For 9 arsenic-doped crystals, the change in volume per atom, maximum gap near the Fermi level and distance to the site's neighbours were calculated at the PBEsol level using VASP. The results are collected in the following table.

| crystal | crystal structure | defect | change in volume (%) | max. gap near the Fermi level (eV) | mean distance to neighbours (Å) |
|---|---|---|---|---|---|
| Si | diamond | As-doped, cell of 32 atoms | −0.029 | 0.36 | 2.42 |
| TaPO5 | C2/c | As-doped, cell of 28 atoms | 1.764 | 3.64 | 1.70 |
| AlGa3P4 | P-4m2 | As-doped, cell of 32 atoms | 0.764 | 1.39 | 2.42 |
| AlIn4P5 | I-4 | As-doped, cell of 30 atoms | 0.680 | 0.98 | 2.60 |
| ZnS | P3m1 | As-doped, cell of 48 atoms | 0.586 | 1.65 | 2.38 |
| Zr2SN2 | C2/m | As-doped, +2.4% biaxial strain in the (11-20) plane, cell of 35 atoms | 0.138 | 0.41 | 3.21 |
| Cd2SeS | P-4m2 | As-doped, cell of 24 atoms | −0.266 | 0.34 | 2.59 |
| Al2In2SbP3 | Pm | As-doped, cell of 32 atoms | 0.739 | 0.67 | 2.54 |
| ReSeS | F-43m | As-doped, cell of 24 atoms | 0.406 | 0.34 | 2.46 |

The maximum gap near the Fermi level and the change in volume per atom tend to rise together: where the maximum gap near the Fermi level is larger, the change in volume per atom is usually larger too. Compare As-doped ZnS and As-doped Al2In2SbP3: the maximum gap near the Fermi level is 1.65 eV for As-doped ZnS and 0.67 eV for As-doped Al2In2SbP3, so As-doped ZnS has the larger maximum gap near the Fermi level. Its change in volume per atom, however, is smaller: 0.586 % against 0.739 %. Of the crystals in the table, 4 contain phosphorus. Their mean maximum gap near the Fermi level is 1.67 eV, against 0.62 eV for the others.